This table holds calculated densities of states near the Fermi level for 6 crystals that contain strontium. The method is MS2, and the program is VASP 6.6.1. Structural relaxation used a different method, PBEsol. Unlike the other columns, mean atomic mass is taken from the formula rather than calculated.

| crystal | mean atomic mass (u) | DOS within 0.2 eV of the Fermi level (states/eV per atom) |
|---|---|---|
| SrIr2 (cubic Laves) | 157.35 | 1.0 |
| SrPd2 (cubic Laves) | 100.15 | 0.5 |
| SrRh2 (cubic Laves) | 97.81 | 1.0 |
| SrAg2As2 (P4/nmm) | 90.64 | 0.3 |
| SrTi2SnS6 (P4/mmm) | 49.44 | 0.2 |
| SrFeO3 (cubic perovskite) | 38.29 | 0.2 |

A higher mean atomic mass tends to go with a higher density of states near the Fermi level. Against this tendency, the mean atomic mass of SrPd2 exceeds that of SrRh2 (100.15 u against 97.81 u), while its density of states near the Fermi level is lower: 0.5 states/eV per atom against 1.0 states/eV per atom.